Films with (11-20) faces: band gap and electron affinity

For 17 films with (11-20) faces, the band gap and electron affinity were calculated with r2SCAN in GPAW 26.7.0 and collected in the table below. The crystal structures had been relaxed with PBEsol before these calculations.

| crystal | crystal structure | film | band gap (eV) | electron affinity (eV) |
|---|---|---|---|---|
| LiScS2(11-20) | P-6m2 | 8.7 Å | 2.0 | 3.4 |
| AlGaPN(11-20) | P3m1 | 5.3 Å | 1.4 | 4.2 |
| AlGaInP3(11-20) | P3m1 | 4.0 Å | 2.3 | 3.7 |
| AlTlAsP(11-20) | P3m1 | 10.3 Å | 0.9 | 4.3 |
| GaSb(11-20) | wurtzite | 8.6 Å | 1.2 | 3.8 |
| GaInP2(11-20) | P3m1 | 6.0 Å | 1.3 | 4.4 |
| SiGe(11-20) | wurtzite | 5.8 Å, H-capped | 2.5 | 2.8 |
| Ge(11-20) | P6_3/mmc | 6.0 Å, H-capped | 2.2 | 2.9 |
| AlGaAsN(11-20) | P3m1 | 7.1 Å | 0.8 | 4.3 |
| GaAlAs2(11-20) | R3m | 10.0 Å | 1.1 | 4.4 |
| Na3YCl6(11-20) | R-3 | 14.1 Å | 5.1 | 2.2 |
| Al4Ga2Bi3Sb3(11-20) | – | 9 Å, Bi at the surface | 0.7 | 3.8 |
| Si2Ge5C(11-20) | P3m1 | 7.5 Å | 0.6 | 4.5 |
| Ga2InAs2P(11-20) | P3m1 | 6.1 Å | 0.6 | 4.7 |
| CdSnTeSe(11-20) | R3m | 6.4 Å | 1.6 | 3.4 |
| PtTeSe(11-20) | P3m1 | 3.9 Å | 0.5 | 4.0 |
| GaAs(11-20) | wurtzite | 6.0 Å | 1.1 | 4.5 |

In most pairs of crystals, the one with the larger band gap had the smaller electron affinity. An example that did not follow was GaAs(11-20) against PtTeSe(11-20). The band gap was 1.1 eV for GaAs(11-20) and 0.5 eV for PtTeSe(11-20), yet the electron affinity of GaAs(11-20) (4.5 eV) was larger than that of PtTeSe(11-20) (4.0 eV). The band gap ranged from 0.5 eV for PtTeSe(11-20) to 5.1 eV for Na3YCl6(11-20).